## Mean nearest-neighbour distance and band gap for crystals of 5 elements

Using the unnamed code with r2SCAN, we calculated the mean nearest-neighbour distance and band gap of 8 crystals of 5 elements, and the results are collected in the table. The mean atomic mass needs no calculation beyond the formula itself.

| crystal | mean nearest-neighbour distance (Å) | mean atomic mass (u) | band gap (eV) |
|---|---|---|---|
| Ba2SrCaCu4Bi4 (C2/m) | 2.94 | 124 | 0.000 |
| CdAg2SnTe3S (P1) | 2.62 | 108 | 0.453 |
| Ga2CuAgTe2Se2 (C2) | 2.51 | 91 | 0.578 |
| Al2In2SbAs2P (Cmmm) | 2.71 | 73 | 0.000 |
| Zr2Ti2NbWN6 (P3m1) | 2.18 | 53 | 0.000 |
| BaSrZrTiO6 (P4/nmm) | 2.15 | 46 | 2.857 |
| SrCaZrTiO6 (P-42c) | 2.09 | 36 | 3.193 |
| NaLi3H8Cl4O4 (C2/m) | 1.45 | 13 | 5.982 |

Sorting by mean atomic mass shows a tendency: the higher the mean atomic mass, the larger the mean nearest-neighbour distance, with some departures. Consider CdAg2SnTe3S and Al2In2SbAs2P. Although the mean atomic mass of CdAg2SnTe3S is higher (108 u against 73 u), its mean nearest-neighbour distance is smaller: 2.62 Å against 2.71 Å. Values of mean nearest-neighbour distance range from 1.45 Å for NaLi3H8Cl4O4 up to 2.94 Å for Ba2SrCaCu4Bi4.